The table below lists 20 crystals of space group P6_3/mmc with their density and volume per atom. All values were calculated with PBE in VASP.

```
crystal   density (g/cm³)  volume per atom (Å³)
Si2C3                 2.3                 13.13
BSe                   5.6                 13.31
BaFeO3                5.8                 13.71
ScS                   3.6                 17.92
ScAl4                 2.8                 18.20
Ge2P                  5.1                 18.98
NaHfO                 6.3                 19.05
Ge2SbO                6.2                 19.07
BeSe2                 4.8                 19.29
AlP                   2.4                 19.88
Hf3Ti                11.4                 21.23
GeSe2                 5.7                 22.49
VAgCl3                3.9                 22.78
BeTe3                 5.9                 27.54
Lu                   10.0                 29.02
Ca3Ni                 2.6                 29.08
RbGe2Sb3              5.5                 29.91
CdBi2                 8.9                 33.08
K3Os                  3.6                 35.94
NaSr2                 2.2                 49.50
```

The density does not follow the volume per atom in any clear way in this set. To get the density, divide the mean atomic mass (in u) by the volume per atom (in Å³) and multiply by 1.6605. The result is in g/cm³. Looking at the density column, the values range from 2.2 g/cm³ for NaSr2 up to 11.4 g/cm³ for Hf3Ti. Keep in mind that volumes from PBE tend to be slightly larger than measured ones, which makes the densities slightly too low.